# Crystals of two elements and their volume per atom and density

Below you'll find volume per atom and density for 11 crystals of two elements. These are calculated values. I used GPAW 26.7.0 with PBEint. The mean atomic mass isn't a calculated result. It follows from the formula.

```
crystal            volume per atom (Å³)  mean atomic mass (u)  density (g/cm³)
LiF (rock salt)                     8.2                 12.97              2.6
SiC (wurtzite)                     10.5                 20.05              3.2
AlN (wurtzite)                     10.6                 20.49              3.2
CuO (NiAs type)                     9.4                 39.77              7.0
MnS (wurtzite)                     21.9                 43.50              3.3
GaP (wurtzite)                     20.8                 50.35              4.0
TiSe2 (CdI2 type)                  21.4                 68.60              5.3
GaAs (wurtzite)                    23.3                 72.32              5.2
SnSe2 (CdI2 type)                  28.6                 92.22              5.4
CdSe (wurtzite)                    28.6                 95.69              5.6
PtSe2 (CdI2 type)                  20.1                117.67              9.7
```

LiF has the lowest density here, 2.6 g/cm³. At the other end is PtSe2, with 9.7 g/cm³. There is a rough trend. A higher density mostly comes with a higher mean atomic mass. It doesn't hold for every pair. CuO has a density of 7.0 g/cm³ and GaAs one of 5.2 g/cm³. Still, the mean atomic mass of CuO (39.77 u) is lower than that of GaAs (72.32 u). Each atom in GaAs takes up 23.3 Å³, in CuO only 9.4 Å³. So GaAs is less dense, although its atoms are heavier. Group the crystals by whether they belong to the CdI2 type. The 3 that do have a mean density of 6.8 g/cm³. The others come to 4.3 g/cm³.